Density, formation energy and maximum zone-centre phonon frequency without LO shift of crystals of space group R-3m that contain antimony

For 7 crystals of space group R-3m that contain antimony the table gives density, formation energy and maximum zone-centre phonon frequency without LO shift. The numbers were calculated with SevenNet-0, run in SevenNet 0.13.0.

```
crystal     density (g/cm³)  formation energy (eV/atom)  max. phonon at Γ, no LO shift (cm⁻¹)
InSb                    6.8                      -0.011                                 48.99
CuSbS2                  5.4                      -0.087                                249.25
NaPd4Sb2                8.1                      -0.460                                171.11
LiSbSe2                 5.0                      -0.642                                216.92
CuSbF4                  5.2                      -1.710                                373.36
LiSbF4                  4.3                      -2.369                                417.19
NaLiSb2F12              3.0                      -2.500                                662.57
```

The density spans from NaLiSb2F12, at 3.0 g/cm³, to NaPd4Sb2, at 8.1 g/cm³. Crystals with a higher density tend to have a lower maximum zone-centre phonon frequency without LO shift, though not in every case. Take CuSbS2 and LiSbSe2: the density is higher for CuSbS2 (5.4 g/cm³ against 5.0 g/cm³), but the maximum zone-centre phonon frequency without LO shift is higher (249.25 cm⁻¹ against 216.92 cm⁻¹).